## Calculated Poisson's ratio and elastic constant C44 for a set of crystals with the half-Heusler structure

The table lists Poisson's ratio and elastic constant C44 for 6 crystals with the half-Heusler structure, calculated at the SevenNet-0+D3(BJ) level with SevenNet. Mean atomic masses derive from the chemical formulas, not from the calculations.

```
crystal  Poisson's ratio  mean atomic mass (u)  C44 (GPa)
HfPdGe            0.4384                   119       23.9
TiNiSi            0.3782                    45       39.1
TiNiGe            0.4007                    60       32.2
TiNiSn            0.3940                    75       21.5
ZrPdGe            0.4388                    90       22.4
TiPdGe            0.4645                    76       16.9
```

Crystals with a higher mean atomic mass mostly have a higher Poisson's ratio as well. One departure: HfPdGe exceeds TiPdGe in mean atomic mass (119 u against 76 u), while its Poisson's ratio of 0.4384 is lower than the 0.4645 of TiPdGe. The Poisson's ratio ranges from 0.3782 for TiNiSi to 0.4645 for TiPdGe. Replacing one element by its heavier group neighbours lowers the Poisson's ratio each time: TiPdGe 0.4645, ZrPdGe 0.4388, HfPdGe 0.4384.